We begin with a table of 7 crystals that contain lanthanum, giving the transverse speed of sound, volume per atom and bulk modulus of each as calculated with MACE-MPA-0 in the program MACE 0.3.16.

\begin{tabular}{lrrrr}
\hline
crystal & structure & transverse speed of sound (km/s) & volume per atom (Å³) & bulk modulus (GPa) \\
\hline
KLaTiRuO6 & P4mm & 3.4 & 12.5 & 171.8 \\
La4Zr2SiO12 & R-3 & 3.2 & 13.0 & 157.1 \\
LaIn2BiO6 & P-3m1 & 2.5 & 15.9 & 126.3 \\
Ba2LaNbCu2O8 & P4/mmm & 3.0 & 14.1 & 117.7 \\
LaScCO & R3m & 3.3 & 15.3 & 112.4 \\
Rb2LaLuS4 & C2/m & 2.3 & 28.8 & 38.4 \\
La3Y3TaNbSe14 & P1 & 1.7 & 27.0 & 38.1 \\
\hline
\end{tabular}

Looking down the volume per atom column, the values run from 12.5 Å³ for KLaTiRuO6 up to 28.8 Å³ for Rb2LaLuS4. Crystals with a larger volume per atom tend, on the whole, to have a lower bulk modulus. Compare LaIn2BiO6 with Ba2LaNbCu2O8. The volume per atom of LaIn2BiO6 is larger (15.9 Å³ against 14.1 Å³), while its bulk modulus is higher (126.3 GPa against 117.7 GPa). Whether all of these crystals can actually be made is not something these calculations reveal, and some have so far existed only on paper.